## Formation energy and volume per atom for a set of crystals of four elements

For this exercise I calculated the formation energy and volume per atom of 8 crystals of four elements with LDA, running VASP 6.6.1, and collected the results in the table below.

```
crystal,structure,formation energy (eV/atom),volume per atom (Å³)
In4TeSe2S,R3m,-0.4340,28.43
Rb2In2Br3F3,R3m,-2.0178,24.88
Sc2Ru2AsP,P-6,-1.1231,14.95
SiPb4IBr3,P-43m,-0.1687,38.13
BaSn3Pb2O9,P4/mmm,-2.0463,13.41
Ga3In2AuSb6,P3m1,-0.0268,29.70
LuHf2NbO8,Cmm2,-3.6879,12.23
TiNi2PtSi4,Pm,-0.5119,13.30
```

No crystal in the table has a volume per atom above that of SiPb4IBr3 (38.13 Å³) or below that of LuHf2NbO8 (12.23 Å³). On the whole, formation energy rises with volume per atom in this table, though not in every case. Compare Rb2In2Br3F3 with TiNi2PtSi4: with volume per atom values of 24.88 Å³ and 13.30 Å³, the volume per atom of Rb2In2Br3F3 is larger. Its formation energy, however, is lower, at -2.0178 eV/atom against -0.5119 eV/atom. The 3 crystals that contain indium have a mean volume per atom of 27.67 Å³. For the others the mean is 18.40 Å³. I find BaSn3Pb2O9 and TiNi2PtSi4 nearly matched in volume per atom (13.41 Å³, 13.30 Å³), while their formation energy values (-2.0463 eV/atom, -0.5119 eV/atom) are clearly different.